Calculated Poisson's ratio, elastic constant C13, bulk modulus and mean nearest-neighbour distance of crystals that contain titanium

For 15 crystals that contain titanium, the Poisson's ratio, elastic constant C13, bulk modulus and mean nearest-neighbour distance were calculated with MACE-MPA-0 in MACE 0.3.16. The values are collected in the following table.

\begin{tabular}{lrrrrr}
\hline
crystal & structure & Poisson's ratio & C13 (GPa) & bulk modulus (GPa) & mean nearest-neighbour distance (Å) \\
\hline
TiMo2N3 & P-6m2 & 0.2930 & 235.6 & 363.8 & 2.159 \\
Ti3Mo2N5 & I4/mmm & 0.3525 & 170.4 & 294.6 & 2.115 \\
HfTi2CN2 & I4/mmm & 0.2256 & 122.3 & 270.2 & 2.146 \\
TiCo3Ir3Mo & P-4m2 & 0.2755 & 198.6 & 269.2 & 2.631 \\
Ti5NbN6 & P-3m1 & 0.2481 & 178.8 & 257.2 & 2.122 \\
Hf2TiC2N & P-3m1 & 0.2051 & 123.8 & 247.5 & 2.247 \\
Ti2Co3Ir3 & R-3m & 0.2859 & 127.5 & 234.2 & 2.643 \\
LuTiN2 & P4/mmm & 0.2222 & 113.8 & 232.9 & 2.242 \\
Ti2TaSiC2 & P3m1 & 0.2318 & 126.3 & 212.2 & 2.225 \\
Ti3Ta2CuRh4 & P4mm & 0.3614 & 163.4 & 193.3 & 2.709 \\
TiO2 & I4\_1/amd & 0.3568 & 137.1 & 175.9 & 1.958 \\
HfTiWC & R3m & 0.3556 & 92.5 & 161.4 & 2.344 \\
TiVGe & P-62m & 0.3072 & 116.9 & 155.8 & 2.571 \\
TiIn3O6 & R3 & 0.3393 & 99.6 & 143.0 & 2.076 \\
Li2TiWO6 & R3 & 0.2516 & 58.1 & 103.2 & 1.907 \\
\hline
\end{tabular}

With 363.8 GPa, the bulk modulus of TiMo2N3 is the highest in the table. That of Li2TiWO6, 103.2 GPa, is the lowest. In general, a higher elastic constant C13 goes with a higher bulk modulus, although the trend is not strict. Ti3Ta2CuRh4 and HfTi2CN2 run against this tendency. Ti3Ta2CuRh4 has the higher elastic constant C13 of the two (163.4 GPa and 122.3 GPa), while its bulk modulus is lower (193.3 GPa and 270.2 GPa). Another counterexample is given by TiO2 and Hf2TiC2N. With 137.1 GPa, the elastic constant C13 of TiO2 is higher than the 123.8 GPa of Hf2TiC2N, whereas the bulk modulus of TiO2, 175.9 GPa, is lower than that of Hf2TiC2N, 247.5 GPa. Splitting the table by whether the crystals contain molybdenum gives a mean bulk modulus of 309.2 GPa for those 3 and 198.9 GPa for the rest.